Table of density and volume per atom for crystals of space group I-42m that contain sulfur

The 7 crystals of space group I-42m that contain sulfur in this table are compared by density and volume per atom. The calculations used r2SCAN+D3(BJ)-ATM and were run in the unnamed plane-wave code. No calculation is involved in the mean atomic mass, which follows from the composition given by the formula.

\begin{tabular}{lrrr}
\hline
crystal & density (g/cm³) & volume per atom (Å³) & mean atomic mass (u) \\
\hline
In4GeSb2S & 5.391 & 31.09 & 100.94 \\
GeSn3S8 & 3.767 & 25.17 & 57.10 \\
Ge3SnS8 & 3.520 & 23.32 & 49.42 \\
ZnAg2SnS4 & 4.845 & 22.62 & 66.01 \\
GaTlCu2S4 & 5.468 & 20.10 & 66.18 \\
Cu2ZnSnS4 & 4.660 & 19.57 & 54.93 \\
AlGaCu2S4 & 4.008 & 18.23 & 44.00 \\
\hline
\end{tabular}

With some exceptions, the crystals with higher densities are also those with higher mean atomic masses. Compare GaTlCu2S4 (density 5.468 g/cm³, mean atomic mass 66.18 u) with In4GeSb2S (density 5.391 g/cm³, mean atomic mass 100.94 u). The density is higher for GaTlCu2S4, but the mean atomic mass is lower, contrary to the tendency. Density is the mean atomic mass divided by the volume per atom. With the mass in u and the volume in Å³, multiplying the quotient by 1.6605 gives the density in g/cm³. No crystal in the table exceeds the density of GaTlCu2S4, which is 5.468 g/cm³, and none falls below that of Ge3SnS8, which is 3.520 g/cm³. The 4 crystals that contain tin have a mean density of 4.198 g/cm³. For the others the mean is 4.956 g/cm³.